**Results for crystals of three elements: formation energy, volume per atom and density**

The table lists the formation energy, volume per atom and density of 9 crystals of three elements, calculated with PBEsol in VASP. No calculation is needed for the mean atomic mass, which follows from the formula.

| crystal | structure | formation energy (eV/atom) | volume per atom (Å³) | density (g/cm³) | mean atomic mass (u) |
|---|---|---|---|---|---|
| Mn3Zn2Ag | Cmmm | 0.228 | 13.811 | 8.08 | 67 |
| TiMoN2 | Cc | -1.202 | 9.635 | 7.40 | 43 |
| In6Sb5As | Pm | -0.086 | 33.528 | 5.67 | 114 |
| Zr6FeTe2 | P-62m | -0.605 | 20.484 | 7.73 | 95 |
| Li2IBr | R3m | -1.501 | 28.007 | 3.27 | 55 |
| Si7GeSn4 | Cm | 0.162 | 24.644 | 4.18 | 62 |
| RuGeO4 | Cmmm | -1.367 | 10.003 | 6.58 | 40 |
| BaBiO3 | R-3 | -1.938 | 16.392 | 7.99 | 79 |
| Mg2ZnO3 | C2/m | -2.350 | 9.473 | 4.73 | 27 |

Of all entries, In6Sb5As has the largest volume per atom (33.528 Å³). The smallest belongs to Mg2ZnO3 (9.473 Å³). Most crystals with a larger volume per atom also show a higher mean atomic mass. Compare Li2IBr and BaBiO3. The volume per atom is 28.007 Å³ for Li2IBr and 16.392 Å³ for BaBiO3, and the mean atomic mass is 55 u for Li2IBr and 79 u for BaBiO3. The crystal with the larger volume per atom thus has the lower mean atomic mass, against the tendency.